## Films with (110) faces compared by minimum direct gap and ionisation energy

Here 8 films with (110) faces are set side by side by their minimum direct gap and ionisation energy. Every value was computed with PW91 using GPAW 26.7.0. The crystal structures used here had previously been brought to equilibrium with PBE.

| crystal | crystal structure | film | minimum direct gap (eV) | ionisation energy (eV) |
|---|---|---|---|---|
| InBi(110) | – | 10 Å, Bi at the surface | 0.192 | 4.23 |
| ZnSiP2(110) | I-42d | 13.4 Å | 1.055 | 5.60 |
| InP(110) | – | 8 Å, P at the surface | 1.192 | 5.29 |
| AlAs(110) | zinc blende | 10.1 Å | 1.324 | 5.37 |
| SiGe(110) | zinc blende | 7.9 Å, H-capped | 1.368 | 4.56 |
| Cs2PbCl6(110) | Fm-3m | 15.3 Å | 1.392 | 7.34 |
| AgGaS2(110) | I-42d | 10.2 Å | 1.594 | 6.00 |
| CdS(110) | zinc blende | 8.4 Å | 1.671 | 6.13 |

In most cases, the crystals with the higher ionisation energy are also the ones with the larger minimum direct gap. ZnSiP2(110) and SiGe(110) go against the tendency: ZnSiP2(110) has the higher ionisation energy of the two (5.60 eV against 4.56 eV), while its minimum direct gap is smaller (1.055 eV against 1.368 eV).